For 19 crystals of two elements, the volume per atom, elastic constant C44 and Poisson's ratio below were calculated with PET-OMat-S in UPET.

```
crystal     structure  volume per atom (Å³)  C44 (GPa)  Poisson's ratio
TiH2           I4/mmm                   7.2       1.05           0.4651
YTe         rock salt                  29.3       2.72           0.3796
Ti3Mo5          Im-3m                  15.7       3.13           0.4656
Ag3Se2        P-42_1m                  23.7       8.69           0.4078
CdSe         wurtzite                  29.9      14.03           0.3430
IrBi3            Im-3                  29.6      29.94           0.2893
LiZn        CsCl type                  14.7      43.28           0.2800
MgO          P4_2/mnm                  12.8      48.47           0.3320
ScCu        CsCl type                  17.2      48.74           0.3130
Sc4C3            R-3m                  16.1      53.81           0.3458
Zn6Mo           Fm-3m                  16.4      67.15           0.2514
Co6Cu           P-3m1                  11.0      67.46           0.2843
AuPt7           Fm-3m                  15.8      67.96           0.4109
Co2P     antifluorite                  11.4      86.95           0.2814
Co2Rh       CdI2 type                  12.2      87.92           0.2656
ZrTe        NiAs type                  24.1     100.18           0.2406
MgO         rock salt                   9.6     140.00           0.1951
TaCo3      Cu3Au type                  12.0     165.58           0.2743
TaIr3      Cu3Au type                  15.1     247.84           0.2326
```

Ti3Mo5 has the highest Poisson's ratio in the table (0.4656), and MgO (rock salt) has the lowest (0.1951). Where the Poisson's ratio is higher, the elastic constant C44 is mostly lower. One exception: AuPt7 has a higher Poisson's ratio than IrBi3 (0.4109 against 0.2893), while its elastic constant C44 is higher (67.96 GPa against 29.94 GPa).